Elastic constant C13, longitudinal speed of sound and density of crystals of space group P3m1 that contain tellurium

MACE 0.3.16 calculations at the MACE-MPA-0 level gave the elastic constant C13, longitudinal speed of sound and density of 16 crystals of space group P3m1 that contain tellurium shown in the table.

```
crystal,C13 (GPa),longitudinal speed of sound (km/s),density (g/cm³)
Zn6TeS5,36,4.7,4.4
Mg6TeSe4S,32,4.7,3.1
MgZn5TeS5,36,4.5,4.0
Zn8TeSe3S4,34,4.5,4.7
Zn3TeSeS,30,4.1,4.9
Cd6TeSe2S3,29,3.5,5.0
Cd3TeSeS,26,3.3,5.1
MgSnPbTe3,31,3.3,6.4
ZnCoTe2,24,3.2,5.9
Cd2Hg2TeS3,28,3.1,6.0
ZnHgTeSe,27,3.1,6.5
LaYTe3,33,3.1,5.7
MgHgTe2,20,3.0,5.6
Ge2SnTeSe2,22,2.9,5.7
Hg3TeSeS,25,2.8,7.3
Hg3Te2Se,23,2.8,7.4
```

Crystals with a higher density mostly have a lower longitudinal speed of sound. MgSnPbTe3 has a higher density than MgHgTe2 (6.4 g/cm³ against 5.6 g/cm³), but its longitudinal speed of sound is higher (3.3 km/s against 3.0 km/s). The density increases steadily along Zn3TeSeS 4.9 g/cm³, Cd3TeSeS 5.1 g/cm³, Hg3TeSeS 7.3 g/cm³, in which a single element is replaced by the heavier members of its group. Of all crystals in the table, Hg3Te2Se has the highest density, at 7.4 g/cm³. Mg6TeSe4S has the lowest, at 3.1 g/cm³.